Elastic constant C44 and formation energy of crystals of space group P-3m1: calculated values

For each of 8 crystals of space group P-3m1, the table gives the elastic constant C44 and formation energy as calculated with SevenNet-0 in SevenNet.

| crystal | C44 (GPa) | formation energy (eV/atom) |
|---|---|---|
| VMnBi2 | 32.3 | 0.28 |
| CoNi2Ge6 | 17.3 | -0.21 |
| Ni2IrSi6 | 10.2 | -0.42 |
| Pb3SeS2 | 34.0 | -0.55 |
| Hf3Mo3C2N4 | 76.5 | -0.60 |
| ZrHfW2N4 | 70.3 | -0.85 |
| ZrMoN2 | 88.1 | -0.89 |
| Ca3SeO2 | 47.8 | -2.48 |

The elastic constant C44 and the formation energy tend to move in opposite directions in this set. VMnBi2 does not follow this: its elastic constant C44 is higher than that of Ni2IrSi6 (32.3 GPa against 10.2 GPa), yet its formation energy is higher (0.28 eV/atom against -0.42 eV/atom).